**Band gaps computed for crystals of space group P2_1/m**

For 9 crystals of space group P2_1/m I have put together the band gaps below. None of these numbers are measured. They come from LDA calculations run in SIESTA. For the crystal structures, a relaxation with another method, rev-vdW-DF2, was done first. Unlike the other columns, the mean atomic mass is simply worked out from the formula and is not a computed result.

```
crystal    mean atomic mass (u)  band gap (eV)
MgSnO2                     43.8            1.8
ZnSnO2                     54.0            1.1
CrWO6                      41.5            1.0
WMoO6                      47.0            0.9
Ge2SeS                     64.1            0.9
CdSnO2                     65.8            0.5
GeSnO2                     55.8            0.5
GeBiSbTe4                 130.5            0.3
Fe2NiSe3                   67.9            0.0
```

The mean atomic mass and the band gap mostly move in opposite directions here, with a higher mean atomic mass usually meaning a smaller band gap. The tendency does not hold for MgSnO2 and CrWO6. Although MgSnO2 has a higher mean atomic mass (43.8 u against 41.5 u), its band gap (1.8 eV) is larger than that of CrWO6 (1.0 eV). The band gap is largest for MgSnO2 (1.8 eV) and smallest for Fe2NiSe3 (0.0 eV). With LDA, calculated band gaps are usually smaller than measured ones.